Results for crystals of three elements: densities of states near the Fermi level

The table lists the densities of states near the Fermi level of 15 crystals of three elements, calculated with PW91 in Quantum ESPRESSO. Before these calculations, all structures had been relaxed with PBE. Unlike the other columns, the mean atomic mass needs no calculation and follows from the formula.

| crystal | structure | DOS within 0.2 eV of the Fermi level (states/eV per atom) | mean atomic mass (u) |
|---|---|---|---|
| Ti2CN | R-3m | 0.34 | 30.44 |
| Si2GeC | P-4m2 | 0.20 | 35.20 |
| NbSiC2 | P6_3mc | 0.44 | 36.25 |
| HfTi2N3 | I4/mmm | 0.38 | 52.71 |
| HfTiSi2 | Cmmm | 0.53 | 70.63 |
| WMoN2 | P-3m1 | 0.45 | 76.95 |
| Hf3NbC4 | R-3m | 0.25 | 84.55 |
| Ta3W2C5 | Immm | 0.40 | 97.06 |
| TaWN2 | Pmc2_1 | 0.41 | 98.20 |
| HfWSi2 | P4/mmm | 0.62 | 104.62 |
| Cd2BiCl | R3m | 0.22 | 117.31 |
| Ga3Au3Sb2 | Pmm2 | 0.39 | 130.45 |
| TaWMo2 | Cmm2 | 0.45 | 139.17 |
| GeSnPb2 | R3m | 0.28 | 151.44 |
| Ga3Au3Bi2 | Pmm2 | 0.44 | 152.25 |

We see no clear link between the mean atomic mass and the density of states near the Fermi level among these crystals. At the two ends of the density of states near the Fermi level range are HfWSi2, with 0.62 states/eV per atom, and Si2GeC, with 0.20 states/eV per atom.